# Crystals of space group P-42m: entropy at 298 K and lattice parameter a

For 8 crystals of space group P-42m, the table gives the entropy at 298 K and lattice parameter a obtained from PBEsol calculations in VASP.

```
crystal     entropy at 298 K (J/(K·mol of atoms))   a (Å)
AlGaIn2Sb4                                   40.6  6.3207
Li2HgI4                                      48.7  6.3141
In4SbAs2P                                    39.3  6.1515
Al4SbAs2P                                    27.8  5.7504
Ga4SbAs2P                                    33.2  5.7237
AlGa2InP4                                    26.8  5.5464
AlGaIn2N4                                    18.2  4.6871
Al2GaInN4                                    15.1  4.5617
```

- Among these crystals, Li2HgI4 has the highest entropy at 298 K, at 48.7 J/(K·mol of atoms), while Al2GaInN4 has the lowest, at 15.1 J/(K·mol of atoms).
- Where the entropy at 298 K is higher, the lattice parameter a is usually larger too.
- Compare Li2HgI4 and AlGaIn2Sb4. Although the entropy at 298 K of Li2HgI4 is higher (48.7 J/(K·mol of atoms) against 40.6 J/(K·mol of atoms)), its lattice parameter a (6.3141 Å) is smaller than the 6.3207 Å of AlGaIn2Sb4.